Maximum shift of a host atom, density of states near the Fermi level, defect formation energy and outward shift of the neighbours of point defects in crystals that contain platinum

I calculated the maximum shift of a host atom, density of states near the Fermi level, defect formation energy and outward shift of the neighbours of 6 point defects in crystals that contain platinum with r2SCAN+rVV10 in VASP, and the table below lists the results.

<table>
<tr><th>crystal</th><th>crystal structure</th><th>defect</th><th>max. shift of a host atom (Å)</th><th>DOS within 0.4 eV of the Fermi level (states/eV per atom)</th><th>defect formation energy (eV)</th><th>mean outward shift of neighbours (Å)</th></tr>
<tr><td>PtSnSe4</td><td>P2/m</td><td>Pt vacancy, cell of 23 atoms</td><td>0.6</td><td>0.2</td><td>3.36</td><td>0.06</td></tr>
<tr><td>PtSeS</td><td>P3m1</td><td>Se-on-Pt antisite (next to 6 S), cell of 36 atoms</td><td>0.2</td><td>0.1</td><td>2.44</td><td>0.14</td></tr>
<tr><td>PtTeSe</td><td>P3m1</td><td>Te vacancy, cell of 26 atoms</td><td>0.1</td><td>0.4</td><td>2.28</td><td>0.03</td></tr>
<tr><td>PtTe</td><td>R-3m</td><td>Te vacancy, cell of 27 atoms</td><td>0.3</td><td>0.5</td><td>1.68</td><td>-0.01</td></tr>
<tr><td>Pt3Te2Se2S2</td><td>P3m1</td><td>Pt-on-Te antisite (site 2 of 2), cell of 36 atoms</td><td>0.3</td><td>0.2</td><td>1.10</td><td>-0.13</td></tr>
<tr><td>Pt3Se4S2</td><td>C2/m</td><td>Se-on-S antisite, cell of 27 atoms</td><td>0.0</td><td>0.1</td><td>0.08</td><td>0.01</td></tr>
</table>

I get the smallest outward shift of the neighbours for the Pt-on-Te antisite in Pt3Te2Se2S2 (-0.13 Å) and the largest outward shift of the neighbours for the Se-on-Pt antisite in PtSeS (0.14 Å). Where the defect formation energy is higher, the outward shift of the neighbours is usually larger too. The rule is not strict. Compare the Pt vacancy in PtSnSe4 and the Se-on-Pt antisite in PtSeS. The defect formation energy of the Pt vacancy in PtSnSe4 is higher (3.36 eV against 2.44 eV), and still its outward shift of the neighbours is smaller (0.06 Å against 0.14 Å). Averaged over the 3 crystals that contain tellurium, the outward shift of the neighbours is -0.04 Å. For the rest it is 0.07 Å.